Results for crystals that contain mercury: density, density of states near the Fermi level, formation energy and mean nearest-neighbour distance

We computed density, density of states near the Fermi level, formation energy and mean nearest-neighbour distance with PBEsol in VASP 6.6.1 for 9 crystals that contain mercury, and the table gives the results.

```
crystal,density (g/cm³),DOS within 0.2 eV of the Fermi level (states/eV per atom),formation energy (eV/atom),mean nearest-neighbour distance (Å)
ZnHg3 (I4/mmm),13.216,0.31,0.094,3.089
HgPb (WC type),12.635,0.40,0.000,3.294
CuAuHg2Si2 (F222),11.274,0.36,0.228,2.686
Mg2HgPt (P6_3/mmc),9.523,0.45,-0.418,2.698
HgPb2Te3 (Immm),8.831,0.31,-0.232,3.107
MgHg2TeSe2 (Immm),8.268,0.37,-0.373,2.822
MgHfHg2Se4 (P-3m1),7.392,0.50,-0.599,2.593
LiAl2Hg2 (P4/nmm),7.289,0.42,-0.027,2.720
RbHgCO3F (P-6m2),5.680,0.30,-1.492,1.815
```

Looking at the density of states near the Fermi level, MgHfHg2Se4 sits at the top with 0.50 states/eV per atom, while RbHgCO3F is at the bottom with 0.30 states/eV per atom. The density of states near the Fermi level and the formation energy appear to vary independently across this table. If we split the table, the 3 crystals that contain magnesium average 0.44 states/eV per atom in density of states near the Fermi level, the remaining ones 0.35 states/eV per atom.